This table covers densities for 11 crystals of space group Amm2. The numbers come from calculations. They were run in VASP with PBEsol. One column is not computed: the mean atomic mass. It is taken from the formula.

\begin{tabular}{lrr}
\hline
crystal & mean atomic mass (u) & density (g/cm³) \\
\hline
Mg3Al5 & 25.98 & 2.37 \\
Si5GeC2 & 29.63 & 3.35 \\
Al11Ga & 30.54 & 3.11 \\
Al4SbP3 & 40.33 & 2.98 \\
Na2TaNbO6 & 41.58 & 4.16 \\
KLaRu2O6 & 47.61 & 6.58 \\
Al7Co4CuRh2 & 49.57 & 6.81 \\
FeCo & 57.39 & 8.75 \\
Ni5PtSi3 & 63.64 & 9.13 \\
Ta3W2N5 & 98.06 & 15.63 \\
GaIn3BiAs3 & 105.99 & 6.05 \\
\hline
\end{tabular}

Among these crystals, Ta3W2N5 has the highest density. Mg3Al5 has the lowest one. There is a trend here. Where the density is higher, the mean atomic mass is mostly higher as well. Not every pair fits. FeCo has the higher density, 8.75 g/cm³ compared with 6.05 g/cm³ for GaIn3BiAs3. Its mean atomic mass, 57.39 u, is lower than the 105.99 u of GaIn3BiAs3. Density depends on two things: mean atomic mass and volume per atom. GaIn3BiAs3 wins on mass, since its atoms are heavier. It loses on volume, at 29.10 Å³ against 10.89 Å³ for FeCo. The volume wins, so GaIn3BiAs3 is less dense. A further exception follows. For Si5GeC2, the density is 3.35 g/cm³. For Al4SbP3, it is 2.98 g/cm³. So Si5GeC2 has the higher density. But the mean atomic mass of Si5GeC2 is lower, at 29.63 u against 40.33 u for Al4SbP3. The atoms of Al4SbP3 are heavier than those of Si5GeC2. Still, Al4SbP3 is less dense. Its volume per atom is 22.47 Å³. For Si5GeC2 it is 14.69 Å³. Density is mean atomic mass divided by volume per atom. So this difference in volume explains the result. Group the crystals by whether they contain aluminium. The 4 that do average 3.82 g/cm³ in density. The others average 7.66 g/cm³.